**Crystals of space group I4/mmm that contain cobalt: densities**

In MACE 0.3.16, with MACE-MPA-0, the densities were calculated for 8 crystals of space group I4/mmm that contain cobalt, and the table reports the results. Mean atomic masses in the table follow directly from the formulas and are not results of the calculations.

| crystal | mean atomic mass (u) | density (g/cm³) |
|---|---|---|
| MnCo5Pd2 | 70.31 | 9.4 |
| MnCo5Ni2 | 58.37 | 8.7 |
| Co3Cu | 60.09 | 8.9 |
| CoNi3 | 58.75 | 8.9 |
| MnCo5Pt2 | 92.47 | 12.2 |
| Fe2CoNi2 | 57.60 | 8.3 |
| Co | 58.93 | 8.8 |
| Mn3GaCo4 | 58.78 | 8.2 |

- The density ranges from 8.2 g/cm³ for Mn3GaCo4 to 12.2 g/cm³ for MnCo5Pt2.
- Where the mean atomic mass is higher, the density is usually higher too.
- An exception is Mn3GaCo4 against MnCo5Ni2: Mn3GaCo4 has the higher mean atomic mass of the two (58.78 u against 58.37 u), yet its density of 8.2 g/cm³ is lower than that of MnCo5Ni2 (8.7 g/cm³).
- The lower density of Mn3GaCo4 comes from its volume per atom of 11.97 Å³, compared with 11.14 Å³ for MnCo5Ni2. This outweighs the greater mass of its atoms.
- Along the series MnCo5Ni2 8.7 g/cm³, MnCo5Pd2 9.4 g/cm³, MnCo5Pt2 12.2 g/cm³, where one element moves down its group, the density rises at each step.